### Table of effective hole mass, band gap, longitudinal speed of sound and transverse speed of sound: crystals that contain caesium

The table lists effective hole mass, band gap, longitudinal speed of sound and transverse speed of sound for 9 crystals that contain caesium, calculated with PBEsol in VASP.

| crystal | structure | hole mass (mₑ) | band gap (eV) | longitudinal speed of sound (km/s) | transverse speed of sound (km/s) |
|---|---|---|---|---|---|
| CsAuCl3 | I4/mmm | 0.2 | 0.55 | 2.291 | 1.195 |
| Cs2Pb2I3Br3 | Cmmm | 0.1 | 1.30 | 2.385 | 1.214 |
| Cs2PdBr3Cl | Amm2 | 3.3 | 1.47 | 2.153 | 1.240 |
| Cs2Pb2O3 | R-3m | 0.3 | 1.20 | 2.530 | 1.492 |
| CsMnSb | P4/nmm | 0.8 | 0.60 | 2.403 | 1.496 |
| Cs2RbKS6 | Cm | 3.0 | 1.38 | 2.918 | 1.626 |
| Cs2GePbCl6 | Fm-3m | 0.1 | 1.20 | 3.340 | 1.765 |
| CsKH2 | P4/mmm | 0.6 | 1.76 | 2.962 | 1.788 |
| CsZnAs | P-6m2 | 0.2 | 0.34 | 3.497 | 2.064 |

As longitudinal speed of sound rises, transverse speed of sound mostly rises too. CsAuCl3 and Cs2PdBr3Cl break the pattern. The longitudinal speed of sound of CsAuCl3 is higher (2.291 km/s against 2.153 km/s), but its transverse speed of sound is lower (1.195 km/s against 1.240 km/s). The transverse speed of sound is highest for CsZnAs, at 2.064 km/s, and lowest for CsAuCl3, at 1.195 km/s.